Results for mean nearest-neighbour distance and surface energy of films with (11-20) faces

The mean nearest-neighbour distance and surface energy of 9 films with (11-20) faces were calculated with PET-OMAD-S by means of UPET 0.3.1. The values are reported in the table below.

| crystal | crystal structure | film | mean nearest-neighbour distance (Å) | surface energy (J/m²) |
|---|---|---|---|---|
| RbLaCl4(11-20) | R-3m | 5.1 Å | 2.83 | 0.06 |
| Hg3Te2Se(11-20) | P3m1 | 9.0 Å | 2.69 | 0.14 |
| Pb2TeSe(11-20) | R-3m | 6.6 Å | 3.02 | 0.55 |
| AuPtSn2(11-20) | P-3m1 | 4.3 Å | 2.67 | 0.79 |
| Ag(11-20) | R-3m | 7.1 Å | 2.77 | 1.23 |
| WN(11-20) | WC type | 8.6 Å | 2.11 | 1.88 |
| BN(11-20) | wurtzite | 7.6 Å | 1.49 | 2.48 |
| NbN(11-20) | NiAs type | 8.9 Å | 2.12 | 2.53 |
| MoP(11-20) | WC type | 8.1 Å | 2.40 | 2.56 |

The surface energy and the mean nearest-neighbour distance are broadly related in the opposite sense, a higher surface energy usually going with a smaller mean nearest-neighbour distance. An exception is provided by MoP(11-20) and WN(11-20). The surface energy is higher for MoP(11-20), at 2.56 J/m² compared with 1.88 J/m², yet the mean nearest-neighbour distance of MoP(11-20) is larger, at 2.40 Å compared with 2.11 Å. The largest mean nearest-neighbour distance in the table is found for Pb2TeSe(11-20) (3.02 Å), and the smallest mean nearest-neighbour distance for BN(11-20) (1.49 Å).